Calculations with PBEsol, carried out in VASP 6.6.1, provide the mean nearest-neighbour distance and density of the 8 crystals of four elements listed in the table below. It should be kept in mind that the mean atomic mass follows from the formula and is therefore not an outcome of the calculations.

| crystal | structure | mean atomic mass (u) | mean nearest-neighbour distance (Å) | density (g/cm³) |
|---|---|---|---|---|
| Hg4TeSe2S | P4/mmm | 140.00 | 2.7258 | 9.9 |
| TiVCo4Sn2 | P4/mmm | 71.50 | 2.5802 | 8.9 |
| TaCu3As2I2 | Imm2 | 96.90 | 2.4826 | 6.7 |
| SrSnSO2 | P4/mmm | 54.08 | 2.3171 | 5.3 |
| Ba2LaTaO6 | P4/mmm | 69.05 | 2.2629 | 7.0 |
| BaTaNO2 | P4mm | 72.86 | 2.1334 | 8.7 |
| Si5SnPbC5 | P3m1 | 43.87 | 1.9726 | 5.3 |
| TiNbSi2C4 | P3m1 | 30.62 | 1.9384 | 4.3 |

As a general tendency, rather than a rule, the crystals with a higher mean atomic mass are also those with a larger mean nearest-neighbour distance. The tendency does not hold for BaTaNO2 and SrSnSO2. The mean atomic mass is 72.86 u for BaTaNO2 and 54.08 u for SrSnSO2, but the mean nearest-neighbour distance of BaTaNO2, 2.1334 Å, is smaller than the 2.3171 Å of SrSnSO2. Among these crystals, the mean nearest-neighbour distance is largest for Hg4TeSe2S (2.7258 Å) and smallest for TiNbSi2C4 (1.9384 Å).